**Crystals that contain strontium: maximum zone-centre phonon frequency without LO shift, density and volume per atom**

Please find below the maximum zone-centre phonon frequency without LO shift, density and volume per atom of 10 crystals that contain strontium, which I calculated with SevenNet-l3i5 in SevenNet. The mean atomic mass is simply derived from the formula and is not a calculated result.

| crystal | max. phonon at Γ, no LO shift (cm⁻¹) | mean atomic mass (u) | density (g/cm³) | volume per atom (Å³) |
|---|---|---|---|---|
| SrLi (CsCl type) | 210.11 | 47.28 | 2.050 | 38.288 |
| SrB6 (Pm-3m) | 1156.20 | 21.78 | 3.419 | 10.580 |
| Sr2LaNbO6 (P4/mmm) | 750.18 | 50.30 | 5.087 | 16.420 |
| SrHfTiSnO6 (Pmm2) | 738.48 | 52.87 | 6.375 | 13.770 |
| SrTi2PbO6 (P4mm) | 769.10 | 48.65 | 6.306 | 12.812 |
| SrTi2PbO6 (I-42m) | 780.14 | 48.65 | 6.535 | 12.364 |
| Sr2CaF6 (Immm) | 335.69 | 36.59 | 3.843 | 15.812 |
| Sr2SbF (P4/mmm) | 147.67 | 79.00 | 4.396 | 29.842 |
| SrCaCu2O4 (P4/mmm) | 526.98 | 39.85 | 5.176 | 12.785 |
| Sr2TaRuO6 (C2/m) | 798.98 | 55.33 | 7.059 | 13.015 |

Crystals with a larger volume per atom tend, on the whole, to have a lower maximum zone-centre phonon frequency without LO shift. This does not hold for Sr2LaNbO6 and SrCaCu2O4. The volume per atom of Sr2LaNbO6 is larger, at 16.420 Å³ against 12.785 Å³, but its maximum zone-centre phonon frequency without LO shift is higher, at 750.18 cm⁻¹ against 526.98 cm⁻¹. The 6 crystals that contain oxygen have a mean volume per atom of 13.528 Å³, the others one of 23.630 Å³. In the table, SrLi has the largest volume per atom and SrB6 the smallest volume per atom, with values of 38.288 Å³ and 10.580 Å³ respectively.

Whether each of these crystals can be made is not something these calculations reveal, and a number of them exist only on paper.